We calculated the maximum atomic spin moment and gap between filled and empty levels of 7 point defects in crystals that contain selenium with B3LYP in VASP. The table gives the values. Before these calculations, the structures were relaxed with r2SCAN.

| crystal | crystal structure | defect | max. spin moment of an atom (μB) | gap between filled and empty levels (eV) |
|---|---|---|---|---|
| NbCu3Se4 | P-43m | Re-doped, cell of 32 atoms | 1.31 | 1.6 |
| Tl3AsSe3 | R3m | Ti-doped, cell of 28 atoms | 0.77 | 1.6 |
| Ga2CuAgSe4 | I-4 | Pd-doped, cell of 32 atoms | 0.58 | 1.3 |
| ZnAlInSe4 | I-4 | N-doped, cell of 35 atoms | 0.55 | 1.6 |
| Zn4CdTe4Se | Imm2 | Sb-doped, cell of 50 atoms | 0.43 | 1.3 |
| Mg2SeS | P-4m2 | P-doped, cell of 32 atoms | 0.31 | 0.0 |
| BaAg2SnSe4 | I222 | Ag-on-Sn antisite, cell of 32 atoms | 0.15 | 0.9 |

Re-doped NbCu3Se4 gave the largest maximum atomic spin moment of all the crystals listed (1.31 μB), and the Ag-on-Sn antisite in BaAg2SnSe4 gave the smallest maximum atomic spin moment (0.15 μB). Crystals with a larger gap between filled and empty levels mostly had a larger maximum atomic spin moment as well. The tendency did not hold for N-doped ZnAlInSe4 and Pd-doped Ga2CuAgSe4. Although the gap between filled and empty levels of N-doped ZnAlInSe4 was larger (1.6 eV, compared with 1.3 eV), its maximum atomic spin moment came out smaller (0.55 μB, compared with 0.58 μB).